For 14 films with (110) faces, the mean nearest-neighbour distance and electron affinity were calculated with PBEsol, using VASP 6.6.1, and are summarised in the table.

| crystal | crystal structure | film | mean nearest-neighbour distance (Å) | electron affinity (eV) |
|---|---|---|---|---|
| TlCuSe2(110) | I-42d | 8.3 Å | 2.4122 | 4.7 |
| LiInSe2(110) | I-42d | 8.4 Å | 2.5071 | 4.2 |
| CdS(110) | zinc blende | 10.3 Å | 2.4843 | 4.4 |
| Y2Sc3N5(110) | I4/mmm | 7.0 Å | 2.2224 | 3.1 |
| V2Cd2O7(110) | C2/m | 10.9 Å | 1.8026 | 4.6 |
| BP(110) | zinc blende | 11.2 Å | 1.9294 | 5.4 |
| AgI(110) | rock salt | 12.7 Å | 2.8772 | 4.4 |
| LiI(110) | rock salt | 6.3 Å | 2.8695 | 2.2 |
| Sc3Al2N5(110) | I4/mmm | 4.3 Å | 2.0462 | 2.4 |
| Cd2As2O7(110) | – | 11 Å, O at the surface | 1.8026 | 5.4 |
| BSb(110) | zinc blende | 9.2 Å | 2.2336 | 4.7 |
| Li2SiO3(110) | Cmc2_1 | 4.7 Å | 1.6920 | 1.7 |
| Ba2S3(110) | I4_1md | 8.3 Å | 2.6303 | 2.4 |
| AlCuTe2(110) | I-42d | 8.5 Å | 2.5366 | 4.2 |

For the crystals listed, the electron affinity shows no clear dependence on the mean nearest-neighbour distance. A similar mean nearest-neighbour distance does not imply a similar electron affinity: Y2Sc3N5(110) and BSb(110), with 2.2224 Å and 2.2336 Å, have an electron affinity of 3.1 eV and 4.7 eV, respectively.